## Table of work function, mean nearest-neighbour distance and surface energy for films with (10-10) faces that contain tellurium

Here we collect the work function, mean nearest-neighbour distance and surface energy of 8 films with (10-10) faces that contain tellurium. The values come from calculations with PBEsol, run in GPAW 26.7.0.

| crystal | crystal structure | film | work function (eV) | mean nearest-neighbour distance (Å) | surface energy (J/m²) |
|---|---|---|---|---|---|
| PtTe2(10-10) | CdI2 type | 10.5 Å | 4.9 | 2.64 | 0.7 |
| PdTe(10-10) | NiAs type | 10.8 Å | 4.8 | 2.73 | 0.6 |
| RhTe2(10-10) | CdI2 type | 13.5 Å | 4.7 | 2.58 | 0.8 |
| MnNiTe2(10-10) | P-3m1 | 3.5 Å | 4.6 | 2.62 | 0.6 |
| CrTe(10-10) | NiAs type | 14.0 Å | 4.5 | 2.75 | 0.6 |
| GeTe(10-10) | NiAs type | 18.4 Å | 4.4 | 2.88 | 0.3 |
| Sn3Te2Se(10-10) | P-3m1 | 3.8 Å | 4.3 | 2.84 | 0.5 |
| ScTe(10-10) | NiAs type | 14.0 Å | 3.8 | 2.86 | 0.7 |

The work function is largest for PtTe2(10-10), at 4.9 eV. It is smallest for ScTe(10-10), at 3.8 eV. The mean nearest-neighbour distance and the work function tend to move in opposite directions. A larger mean nearest-neighbour distance usually goes with a smaller work function. PtTe2(10-10) and RhTe2(10-10) break the pattern. The mean nearest-neighbour distance is 2.64 Å for PtTe2(10-10) and 2.58 Å for RhTe2(10-10). The work function is 4.9 eV for PtTe2(10-10) and 4.7 eV for RhTe2(10-10), so that of PtTe2(10-10) is larger.